# Crystals of space group Amm2: mean nearest-neighbour distance, formation energy and density

Below are 18 crystals of space group Amm2. For each one, the table shows the mean nearest-neighbour distance, formation energy and density that come out of our SevenNet-l3i5+D3(BJ) calculations in SevenNet 0.13.0.

```
crystal,mean nearest-neighbour distance (Å),formation energy (eV/atom),density (g/cm³)
Ag2Bi2TeSCl4,2.707,-0.65,6.2
Ca8Bi3AsO2,2.640,-1.63,5.0
Ca8BiAs3O2,2.591,-1.73,4.0
Ba3PbO4,2.541,-2.28,6.8
PbTiO3,1.996,-2.37,8.0
Zr2TiPb3O9,2.076,-2.43,7.8
Ba2TiPbO6,2.135,-2.48,7.0
KZr2BiO6,2.152,-2.63,5.9
Rb2KTa3B2O12,1.857,-2.67,5.9
BaTi2SnO6,1.999,-2.75,5.7
KZr2AlO6,1.973,-2.79,3.1
Sr2ZrSnO6,2.214,-2.80,5.7
SrTi2PbO6,2.040,-2.80,6.5
KScZr2O6,2.108,-3.04,4.2
KLaZr2O6,2.191,-3.22,5.2
SrTiO3,2.083,-3.24,5.1
SrZrO3,2.175,-3.27,5.2
Ba3HfTi2O9,2.111,-3.28,6.7
```

- PbTiO3 has the highest density in the table, 8.0 g/cm³, and KZr2AlO6 has the lowest, 3.1 g/cm³.
- Knowing the formation energy of a crystal here tells us little about its density.
- We get a mean density of 7.2 g/cm³ for the 5 crystals that contain lead and 5.2 g/cm³ for all the others.